Crystals of space group P-3m1 that contain bismuth: elastic constant C13 and shear modulus

Below are 8 crystals of space group P-3m1 that contain bismuth. For each one the table gives the elastic constant C13 and shear modulus, as calculated with PET-OMat-S in UPET.

```
crystal	C13 (GPa)	shear modulus (GPa)
VCrBi2	58.45	31.0
InBi2N3	99.49	53.3
Mg2CdBi2	28.57	5.2
NbMnBi2	51.08	24.1
BaSrIn4Bi4	17.51	15.2
BaMg2Bi2	19.65	18.7
SrMg2Bi2	18.06	20.3
CaMg2Bi2	19.77	20.3
```

- At the top end of the shear modulus range sits InBi2N3 with 53.3 GPa, and at the bottom end sits Mg2CdBi2 with 5.2 GPa.
- On the whole, elastic constant C13 and shear modulus go together here: where the elastic constant C13 is higher, the shear modulus is usually higher too.
- Counterexample: Mg2CdBi2, elastic constant C13 28.57 GPa, shear modulus 5.2 GPa, against SrMg2Bi2, elastic constant C13 18.06 GPa, shear modulus 20.3 GPa. The elastic constant C13 is higher for Mg2CdBi2, the shear modulus lower.
- A mean shear modulus of 16.1 GPa applies to the 4 crystals that contain magnesium, against 30.9 GPa for all other entries.